# Table of elastic constant C11, elastic constant C13, bulk modulus and elastic constant C44: crystals that contain germanium

The table collects calculated elastic constant C11, elastic constant C13, bulk modulus and elastic constant C44 for 15 crystals that contain germanium. The method was PET-OMat-S, and the program UPET.

```
crystal,structure,C11 (GPa),C13 (GPa),bulk modulus (GPa),C44 (GPa)
GePb2,P-3m1,45.37,23.4,31,12.05
Mg8SiGe2Sn,I4/mmm,94.43,20.8,45,33.74
Si7Ge5,P3m1,145.41,26.8,72,44.92
ZnGeP2,I-42d,120.08,50.4,74,63.52
VGeSnC,P-4m2,102.94,81.7,76,21.31
ZrSiGe2,P3m1,73.82,75.7,77,44.62
Si5Ge3PbC3,P3m1,147.52,54.4,91,50.64
Fe6Si3GeSn2,P-6m2,204.35,48.8,128,66.44
ZrNiGe,P6_3mc,253.19,87.8,140,97.14
MnGeO3,R3c,329.36,80.9,165,80.48
Co2NiPtSi2Ge2,P4mm,188.27,125.6,168,86.58
ZrGeN2,P4/mmm,307.19,105.2,179,48.30
Ta4AlGeC2,P-6m2,308.84,150.3,195,140.37
Si6GeC7,R3m,460.35,50.1,202,151.94
Si5GeN8,R-3m,619.22,71.9,272,207.12
```

On the whole, the elastic constant C11 is higher where the bulk modulus is higher, though the tendency is not without exceptions. Compare ZrSiGe2 with Si7Ge5. The bulk modulus of ZrSiGe2 is 77 GPa, that of Si7Ge5 72 GPa, and yet the elastic constant C11 of ZrSiGe2 (73.82 GPa) is lower than that of Si7Ge5 (145.41 GPa).